## Table of maximum zone-centre phonon frequency without LO shift and mean nearest-neighbour distance, crystals of three elements

Calculated values of maximum zone-centre phonon frequency without LO shift and mean nearest-neighbour distance for 15 crystals of three elements follow. Method: MACE-MPA-0. Program: MACE.

```
crystal   structure  max. phonon at Γ, no LO shift (cm⁻¹)  mean nearest-neighbour distance (Å)
Pb3Te2S      I4/mmm                                   187                               3.0946
NaAuTe     P6_3/mmc                                   141                               2.9614
NiPdSn4      P4/mmm                                   156                               2.7712
Zn2AgAu      P4/mmm                                   154                               2.7681
AlInAs2       P-3m1                                   198                               2.7216
Zr2V3Ni        R-3m                                   190                               2.6900
Cu9Pt2Rh     P4/mmm                                   220                               2.6258
MnAlNi2     Heusler                                   311                               2.5103
Nb2MoN3        Immm                                   563                               2.1730
Zn2Cu3O5       R-3m                                   425                               2.1370
AlIn5N6        Pmm2                                   650                               2.0885
Bi2TeO6         R-3                                   673                               2.0485
TiInF4        P-43m                                   534                               1.9923
GeSn5N8          Pm                                   736                               1.9906
NbAlO4       P2_1/c                                   759                               1.9055
```

A larger mean nearest-neighbour distance mostly goes with a lower maximum zone-centre phonon frequency without LO shift in this table. Pb3Te2S runs against this: its mean nearest-neighbour distance is larger than that of Zn2AgAu (3.0946 Å against 2.7681 Å), yet its maximum zone-centre phonon frequency without LO shift is higher (187 cm⁻¹ against 154 cm⁻¹). AlIn5N6 compared with TiInF4 is an exception too. Although the mean nearest-neighbour distance of AlIn5N6 is larger (2.0885 Å against 1.9923 Å), its maximum zone-centre phonon frequency without LO shift is higher: 650 cm⁻¹ against 534 cm⁻¹.